**Calculated bulk modulus and Poisson's ratio of crystals of four elements**

For 12 crystals of four elements, the table gives the bulk modulus and Poisson's ratio as calculated with SevenNet-l3i5 in SevenNet.

```
crystal      structure  bulk modulus (GPa)  Poisson's ratio
Cu2Pt2Te3S      I4/mmm              106.67            0.373
Mg2ZnCd3Te6       P31m               36.17            0.349
Mg3Si2GeP6          C2               66.64            0.346
Hf2SiGe3N8          Cm              202.15            0.345
ScTaPb2O6         Amm2              100.32            0.319
ScTaSi2O8        I-4m2              229.89            0.310
Y2TaNbO8            P2              133.48            0.300
Sc2SnPbO6          R-3              114.18            0.295
Ga3In3Te5Se         Pm               39.02            0.294
CsKHCl            P4mm               15.56            0.280
Mg3ZnGe4O12         C2              109.54            0.270
Ba2TiPbO6        Fm-3m              137.28            0.264
```

No crystal here exceeds Cu2Pt2Te3S in Poisson's ratio, and none falls below Ba2TiPbO6. Between bulk modulus and Poisson's ratio, the values in the table reveal no clear connection. A mean Poisson's ratio of 0.293 is found for the 6 crystals that contain oxygen, compared with 0.331 for the rest.